## Results for crystals that contain nickel: formation energy, mean nearest-neighbour distance and net spin moment per atom

We calculated the formation energy, mean nearest-neighbour distance and net spin moment per atom of 6 crystals that contain nickel with MS1, using VASP. The results are collected in the table. The mean atomic mass is given by the formula of each crystal and was not computed.

| crystal | formation energy (eV/atom) | mean nearest-neighbour distance (Å) | net moment per atom (μB) | mean atomic mass (u) |
|---|---|---|---|---|
| CoNi (P4/mmm) | −0.0704 | 2.4187 | 1.211 | 59 |
| CoNi (R-3m) | −0.0024 | 2.4381 | 1.229 | 59 |
| CoNi (CsCl type) | −0.0034 | 2.4303 | 1.291 | 59 |
| FeNi2Pd (P4/mmm) | −0.1225 | 2.5695 | 1.310 | 70 |
| Fe2CoNi4Pd (P4/mmm) | −0.1239 | 2.4990 | 1.400 | 64 |
| FeCoNi2 (P4/mmm) | −0.1507 | 2.4665 | 1.472 | 58 |

- The largest net spin moment per atom in the table belongs to FeCoNi2, at 1.472 μB. The smallest belongs to CoNi (P4/mmm), at 1.211 μB.
- If one sorts the crystals by net spin moment per atom, the formation energy mostly moves the other way: a larger net spin moment per atom tends to come with a lower formation energy.
- One exception is CoNi (R-3m). Its net spin moment per atom is larger than that of CoNi (P4/mmm) (1.229 μB against 1.211 μB), and still its formation energy, at −0.0024 eV/atom, is higher than that of CoNi (P4/mmm), at −0.0704 eV/atom.
- The mean net spin moment per atom is 1.394 μB for the 3 crystals that contain iron and 1.244 μB for all others.